Here we report the mean nearest-neighbour distance and band gap for 11 crystals of space group Cm that contain sulfur, all calculated with PBE using SIESTA.

```json
[
  {"crystal": "ZnPb4Te3S2", "mean nearest-neighbour distance (Å)": 2.899, "band gap (eV)": 0.863},
  {"crystal": "Cd8Te6SeS", "mean nearest-neighbour distance (Å)": 2.724, "band gap (eV)": 0.481},
  {"crystal": "Zr4Se3S5", "mean nearest-neighbour distance (Å)": 2.606, "band gap (eV)": 0.168},
  {"crystal": "Hf4Se3S5", "mean nearest-neighbour distance (Å)": 2.585, "band gap (eV)": 0.320},
  {"crystal": "Mg3HgSe2S2", "mean nearest-neighbour distance (Å)": 2.531, "band gap (eV)": 1.600},
  {"crystal": "Mg2SeS", "mean nearest-neighbour distance (Å)": 2.520, "band gap (eV)": 2.807},
  {"crystal": "Mg3HgS4", "mean nearest-neighbour distance (Å)": 2.494, "band gap (eV)": 1.860},
  {"crystal": "Ag2As2TeSe2S3", "mean nearest-neighbour distance (Å)": 2.459, "band gap (eV)": 0.000},
  {"crystal": "Au2As2TeSe2S3", "mean nearest-neighbour distance (Å)": 2.442, "band gap (eV)": 0.000},
  {"crystal": "Cu2As2TeSe2S3", "mean nearest-neighbour distance (Å)": 2.385, "band gap (eV)": 0.000},
  {"crystal": "Zn4SeS3", "mean nearest-neighbour distance (Å)": 2.362, "band gap (eV)": 1.847}
]
```

We see no clear link between the mean nearest-neighbour distance and the band gap across this table.